Listed below are the volume per atom and density of 16 crystals that contain tantalum. The values were calculated with VASP at the PBE level. The mean atomic mass is not a calculated result but follows directly from the chemical formula.

| crystal | structure | volume per atom (Å³) | mean atomic mass (u) | density (g/cm³) |
|---|---|---|---|---|
| TiTa3Si8 | P1 | 14.58 | 68 | 7.7 |
| Li5Ta3 | Im-3m | 15.32 | 72 | 7.8 |
| Ti2TaSi3 | P6/mmm | 15.59 | 60 | 6.4 |
| Ta5Si | P4/mmm | 17.44 | 155 | 14.8 |
| Ta2N | Cmmm | 17.67 | 125 | 11.8 |
| TaAs | rock salt | 18.32 | 128 | 11.6 |
| TaAs3 | Pmmn | 18.72 | 101 | 9.0 |
| ZrTa2C2 | P4mm | 19.37 | 95 | 8.2 |
| Ta2S | P4/mmm | 19.77 | 131 | 11.0 |
| SmTa3Cl2 | P4mm | 22.77 | 127 | 9.3 |
| TaPTe | P4/mmm | 23.06 | 113 | 8.2 |
| NaTa | P4/nmm | 24.56 | 102 | 6.9 |
| TiTa | zinc blende | 25.33 | 114 | 7.5 |
| SrTa | P4/mmm | 25.68 | 134 | 8.7 |
| TaTl | zinc blende | 31.33 | 193 | 10.2 |
| Ba2TaS4 | P6/mmm | 41.65 | 83 | 3.3 |

With 14.8 g/cm³, the density of Ta5Si is the highest in the set. The lowest density, 3.3 g/cm³, is calculated for Ba2TaS4. Crystals with a higher density tend to show a higher mean atomic mass as well. One counterexample is found in Ta2N, whose density is higher than that of SrTa (11.8 g/cm³ against 8.7 g/cm³) while its mean atomic mass is lower (125 u against 134 u). SrTa is found to be less dense than Ta2N, although its atoms are heavier. This is explained by the larger volume per atom of SrTa, 25.68 Å³ against 17.67 Å³.